Volume per atom, maximum zone-centre phonon frequency without LO shift and elastic constant C13 for a set of crystals of space group R-3 that contain oxygen

This entry records calculated volume per atom, maximum zone-centre phonon frequency without LO shift and elastic constant C13 for 6 crystals of space group R-3 that contain oxygen. All values were obtained with MACE-MPA-0 as implemented in MACE.

```
crystal	volume per atom (Å³)	max. phonon at Γ, no LO shift (cm⁻¹)	C13 (GPa)
MnFeBi2O6	12.6	528	56.3
ZrNiO3	11.8	623	89.2
ScAlBi2O6	12.8	642	30.2
La2AlGaO6	11.6	688	100.4
CaLi2Si2O6	13.8	1035	2.2
MgAg2C2O6	11.7	1356	44.4
```

In most cases, a crystal with a higher elastic constant C13 has a smaller volume per atom. Comparing MnFeBi2O6 with MgAg2C2O6 gives a counterexample. The elastic constant C13 is higher for MnFeBi2O6 (56.3 GPa against 44.4 GPa), while the volume per atom is larger (12.6 Å³ against 11.7 Å³). La2AlGaO6 shows the highest elastic constant C13, 100.4 GPa, whereas CaLi2Si2O6 shows the lowest, 2.2 GPa.